**Surface energy and density of states near the Fermi level of films with (0001) faces that contain silicon: calculated values**

The table lists the surface energy and density of states near the Fermi level of 7 films with (0001) faces that contain silicon, as calculated at the PBE level with CP2K.

```
crystal         crystal structure    film  surface energy (J/m²)  DOS within 0.2 eV of the Fermi level (states/eV per atom)
VSi2(0001)                 P6_422  10.5 Å                   2.19                                                       0.90
NiSi2(0001)             CdI2 type  10.6 Å                   1.61                                                       0.49
AlCo2Si2(0001)              P-3m1  18.5 Å                   1.62                                                       0.29
TaSi2(0001)                P6_222   4.4 Å                   2.23                                                       0.59
NbSi2(0001)                P6_422   4.4 Å                   2.15                                                       0.62
Pt2Si3(0001)             P6_3/mmc  18.2 Å                   1.15                                                       0.32
TaSiGe(0001)               P3_212   4.4 Å                   1.81                                                       0.52
```

A higher surface energy is, in most cases, accompanied by a higher density of states near the Fermi level. AlCo2Si2(0001) goes against this: its surface energy is higher than that of NiSi2(0001) (1.62 J/m² against 1.61 J/m²), yet its density of states near the Fermi level is lower (0.29 states/eV per atom against 0.49 states/eV per atom). The surface energy ranges from 1.15 J/m² for Pt2Si3(0001) to 2.23 J/m² for TaSi2(0001).